These 12 crystals that contain yttrium are listed with their Young's modulus, mean nearest-neighbour distance and elastic constant C44, which we calculated with LDA in SIESTA. Mean atomic mass is read off the composition, so it is not a result of the runs.

\begin{tabular}{lrrrrr}
\hline
crystal & structure & Young's modulus (GPa) & mean atomic mass (u) & mean nearest-neighbour distance (Å) & C44 (GPa) \\
\hline
YSc2InN4 & P4/mmm & 323.4 & 43.71 & 2.2580 & 128 \\
YInN2 & P4/mmm & 275.6 & 57.94 & 2.3746 & 108 \\
YZn & CsCl type & 76.8 & 77.14 & 2.9911 & 49 \\
YPtBi & half-Heusler & 125.2 & 164.32 & 2.8643 & 48 \\
YP & rock salt & 160.3 & 59.94 & 2.7803 & 47 \\
YPdBi & half-Heusler & 114.3 & 134.77 & 2.8496 & 45 \\
YRh & CsCl type & 108.6 & 95.91 & 2.9070 & 44 \\
YSb & rock salt & 103.7 & 105.33 & 3.0330 & 25 \\
LiYTe2 & R-3m & 61.4 & 87.76 & 2.9773 & 22 \\
YAlAs2 & P4/mmm & 107.7 & 66.43 & 2.7593 & 22 \\
YSe & rock salt & 99.8 & 83.94 & 2.8301 & 15 \\
Li2Y & cubic Laves & 28.1 & 34.26 & 3.0135 & 9 \\
\hline
\end{tabular}

Sort by elastic constant C44 and the Young's modulus mostly climbs along, though a few crystals step out of line. The trend fails for YZn and YRh. YZn leads in elastic constant C44, 49 GPa to 44 GPa, and yet its Young's modulus of 76.8 GPa is lower than the 108.6 GPa of YRh.